Defect formation energy, maximum shift of a host atom and density of states near the Fermi level of point defects in crystals that contain nickel

The following table summarizes the defect formation energy, maximum shift of a host atom and density of states near the Fermi level of 12 point defects in crystals that contain nickel, as calculated with VASP at the r2SCAN level.

| crystal | crystal structure | defect | defect formation energy (eV) | max. shift of a host atom (Å) | DOS within 0.4 eV of the Fermi level (states/eV per atom) |
|---|---|---|---|---|---|
| NaLaNi4Si2 | P-6m2 | Na interstitial, cell of 33 atoms | 0.2 | 0.44 | 0.591 |
| HfNi4As2 | P4_2/mnm | Hf-on-Ni antisite, cell of 28 atoms | 0.3 | 0.23 | 0.599 |
| NiSi | Pnma | Si-on-Ni antisite, cell of 32 atoms | 2.1 | 0.15 | 0.319 |
| CoNi3Si8 | Pmmm | Ni vacancy (site 1 of 2), cell of 23 atoms | 2.8 | 0.14 | 0.213 |
| NiGe2 | fluorite | Ge-on-Ni antisite, cell of 24 atoms | 2.7 | 0.14 | 0.358 |
| NiAs | NiAs type | Ni vacancy, cell of 31 atoms | 0.8 | 0.13 | 0.504 |
| YNi2B2C | I4/mmm | Y vacancy, cell of 29 atoms | 4.7 | 0.08 | 0.319 |
| Ni7Ag | Fm-3m | Ag-on-Ni antisite (next to 2 Ag and 10 Ni), cell of 32 atoms | −0.6 | 0.08 | 1.144 |
| CoNiSi4 | R-3m | Ni vacancy, cell of 23 atoms | 3.0 | 0.07 | 0.225 |
| MnNiSb | half-Heusler | Sb vacancy, cell of 23 atoms | 4.1 | 0.06 | 0.356 |
| HfAlNi | P-62m | Ni vacancy (9-fold site), cell of 26 atoms | 2.6 | 0.06 | 0.482 |
| Al2Ni | CdI2 type | H interstitial, cell of 28 atoms | 0.3 | 0.06 | 0.377 |

The density of states near the Fermi level ranges from 0.213 states/eV per atom for the Ni vacancy in CoNi3Si8 to 1.144 states/eV per atom for the Ag-on-Ni antisite in Ni7Ag. A higher defect formation energy is generally accompanied by a lower density of states near the Fermi level, although the trend is not strict. A deviation is observed for the Y vacancy in YNi2B2C compared with the Ni vacancy in CoNi3Si8. Its defect formation energy is higher (4.7 eV against 2.8 eV), but its density of states near the Fermi level (0.319 states/eV per atom) is higher than that of the Ni vacancy in CoNi3Si8 (0.213 states/eV per atom). An additional counterexample is provided by the Ge-on-Ni antisite in NiGe2 relative to the Si-on-Ni antisite in NiSi. The higher defect formation energy is found for the Ge-on-Ni antisite in NiGe2 (2.7 eV, as opposed to 2.1 eV), while the density of states near the Fermi level of the Ge-on-Ni antisite in NiGe2, at 0.358 states/eV per atom, is higher than that of the Si-on-Ni antisite in NiSi at 0.319 states/eV per atom. Neutral defects are assumed throughout, and the pure elements serve as the reservoir with which atoms are exchanged.